The table lists 13 films with (10-10) faces with their ionisation energy and minimum direct gap, all calculated with r2SCAN in GPAW 26.7.0.

| crystal | crystal structure | film | ionisation energy (eV) | minimum direct gap (eV) |
|---|---|---|---|---|
| MgO(10-10) | wurtzite | 14.3 Å | 5.64 | 3.72 |
| ZnS(10-10) | wurtzite | 6.6 Å | 6.21 | 2.89 |
| SiGe(10-10) | wurtzite | 10.1 Å, H-capped | 4.51 | 1.05 |
| MgZnO2(10-10) | R-3m | 4.3 Å | 4.16 | 1.18 |
| AlN(10-10) | wurtzite | 10.8 Å | 5.82 | 3.30 |
| AlP(10-10) | wurtzite | 10.0 Å | 5.93 | 2.35 |
| KAgBr2(10-10) | P-3m1 | 14.7 Å | 5.68 | 2.70 |
| MgTe(10-10) | wurtzite | 4.0 Å | 6.09 | 3.54 |
| CdTe(10-10) | wurtzite | 15.9 Å | 5.54 | 1.55 |
| AlAs(10-10) | wurtzite | 13.9 Å | 5.58 | 2.07 |
| BeS(10-10) | wurtzite | 11.8 Å | 6.64 | 4.62 |
| Ge3Sn(10-10) | P-3m1 | 7.2 Å, H-capped | 4.54 | 0.86 |
| HgS(10-10) | wurtzite | 7.2 Å | 5.75 | 0.95 |

As a tendency, the crystals with the higher ionisation energies are also those with the larger minimum direct gaps, with some exceptions. AlP(10-10) and MgO(10-10) go the other way. Although the ionisation energy of AlP(10-10) is higher (5.93 eV versus 5.64 eV), its minimum direct gap of 2.35 eV is smaller than the 3.72 eV found for MgO(10-10). The minimum direct gap ranges from 0.86 eV for Ge3Sn(10-10) up to 4.62 eV for BeS(10-10).